## On the formation energy and density of crystals that contain gold

Below are formation energy and density of 15 crystals that contain gold, all computed with r2SCAN+D3(BJ) using VASP.

```
crystal     structure  formation energy (eV/atom)  density (g/cm³)
AuPF4            Cmmm                     -1.2943             5.59
Ca2AuP        Heusler                     -1.0567             5.77
Cs2AgAuO2        Amm2                     -0.8847             5.66
AlAuS2          I-42d                     -0.7540             5.85
BaAl2AuGe        I4mm                     -0.6121             6.96
Rb3Au3Sb2        R-3m                     -0.5279             6.98
GaAuO2         P4/mmm                     -0.5235             9.49
RbK2Au3Sb2        R3m                     -0.5145             6.75
Rb2KAu3Sb2       R-3m                     -0.5077             6.81
BaAu5          P6/mmm                     -0.4684            14.19
AlAuIN            R3m                     -0.2983             7.38
LiAuSb          P-43m                     -0.2475             8.34
LiAuSb         P4_222                     -0.2439             8.22
GaAuTeSe          R3m                     -0.1329             7.76
GaAuIN            R3m                      0.1525             8.01
```

Crystals whose density is higher tend to have a higher formation energy as well. This does not hold for GaAuO2 and AlAuIN. Although GaAuO2 has the higher density (9.49 g/cm³ against 7.38 g/cm³), its formation energy of -0.5235 eV/atom is lower than the -0.2983 eV/atom of AlAuIN.

Compared with GaAuTeSe, BaAu5 too has a higher density (14.19 g/cm³ to 7.76 g/cm³) and yet a lower formation energy (-0.4684 eV/atom to -0.1329 eV/atom). Values of density run from 5.59 g/cm³ (AuPF4) up to 14.19 g/cm³ (BaAu5).